### Results for crystals of space group P4/mmm: basal-plane product of resistivity and mean free path and maximum zone-centre phonon frequency without LO shift

This page collects calculated basal-plane product of resistivity and mean free path and maximum zone-centre phonon frequency without LO shift for 17 crystals of space group P4/mmm. The calculations used r2SCAN as implemented in the unnamed code.

| crystal | basal-plane product of resistivity and mean free path (×10⁻¹⁶ Ω m²) | max. phonon at Γ, no LO shift (cm⁻¹) |
|---|---|---|
| InAuPd2 | 28.27 | 178 |
| AlCo2Mo | 11.75 | 366 |
| Co2RuMo | 10.82 | 239 |
| Ta3AlRu2 | 10.64 | 291 |
| Ti2CuRu | 9.94 | 327 |
| NbW3 | 9.92 | 263 |
| TiTa2Al | 9.60 | 299 |
| In2Co | 8.96 | 230 |
| TiAl | 8.53 | 310 |
| Ta2AlCu | 8.43 | 313 |
| InCu2Au | 8.40 | 186 |
| TaCo2Ru | 7.97 | 241 |
| NbCo2Ru | 7.59 | 237 |
| TiMo3 | 6.56 | 307 |
| TaNbAg2 | 5.59 | 194 |
| Nb3W | 4.96 | 237 |
| TiTaW2 | 4.89 | 268 |

The basal-plane product of resistivity and mean free path and the maximum zone-centre phonon frequency without LO shift show no clear relation in this table.